I calculated the effective hole mass and minimum direct gap of 6 crystals of space group P6_3/mmc that contain sulfur with r2SCAN, using GPAW 26.7.0, and collected the results in the table below. The mean atomic mass is not a result of the calculations. It follows directly from each formula.

```
crystal  mean atomic mass (u)  hole mass (mₑ)  minimum direct gap (eV)
Cs3AuS                    126             3.6                      2.1
PbS                       120             0.3                      1.7
Cs3AgS                    108             3.5                      2.0
Cs3CuS                     99             3.4                      2.0
NaNbS2                     45             0.6                      1.5
NaS                        28             1.0                      1.6
```

On the whole, a larger effective hole mass goes with a larger minimum direct gap in this table. Compare NaNbS2 with PbS. With 0.6 mₑ against 0.3 mₑ, NaNbS2 has a larger effective hole mass, yet its minimum direct gap of 1.5 eV is smaller than the 1.7 eV of PbS. Replacing one element by the next one down its group raises the effective hole mass each time: Cs3CuS 3.4 mₑ, Cs3AgS 3.5 mₑ, Cs3AuS 3.6 mₑ. Of the crystals in the table, 3 contain caesium. Their mean effective hole mass is 3.5 mₑ, while the others average 0.6 mₑ. In this table Cs3AuS reaches the largest effective hole mass, 3.6 mₑ, while PbS has the smallest effective hole mass, 0.3 mₑ.